**Defect formation energy and outward shift of the neighbours in a set of point defects in crystals that contain gallium**

Calculations with PET-OMat-S+D3(BJ), run in UPET, provide the defect formation energy and outward shift of the neighbours of the 11 point defects in crystals that contain gallium listed below.

```
crystal     crystal structure                                                                              defect  defect formation energy (eV)  mean outward shift of neighbours (Å)
GaInSe2                  P3m1                                          Ga vacancy (site 2 of 2), cell of 31 atoms                          1.95                                -0.584
Al2GaAs3                 P3m1  Al vacancy (site 1 of 2), +1% biaxial strain in the (0001) plane, cell of 53 atoms                          3.67                                -0.298
GaTlGe2Te2                R3m                                         Te vacancy (next to 3 Tl), cell of 23 atoms                          0.75                                -0.253
AgGaS2                  I-42d                                                        Ag vacancy, cell of 31 atoms                          0.56                                -0.170
GaAlSb2                  P3m1                                   Ga-on-Sb antisite (site 6 of 6), cell of 36 atoms                          1.08                                -0.159
Ga3InSe3S                P3m1                                   In-on-Se antisite (site 3 of 3), cell of 32 atoms                          2.75                                -0.045
GaAs                 wurtzite                                                 Ga-on-As antisite, cell of 36 atoms                          2.47                                -0.023
AlGaIn2N4               I-42m                                                 Ga-on-Al antisite, cell of 32 atoms                          1.81                                 0.055
GaIn2P3                  Imm2                          Ga-on-P antisite (next to 2 Ga and 2 In), cell of 30 atoms                          2.09                                 0.068
GaSBr                    Pmmn                                                        Br vacancy, cell of 23 atoms                          1.88                                 0.242
Al3GaB2N6                  Cm                                    Ga-on-B antisite (site 1 of 2), cell of 36 atoms                          0.80                                 0.264
```

No clear relation between the outward shift of the neighbours and the defect formation energy appears in this table. Among the crystals in the table, the Al vacancy in Al2GaAs3 has the highest defect formation energy, at 3.67 eV, while the Ag vacancy in AgGaS2 has the lowest, at 0.56 eV.

Defect energies are for neutral defects, with atoms exchanged with the pure elements.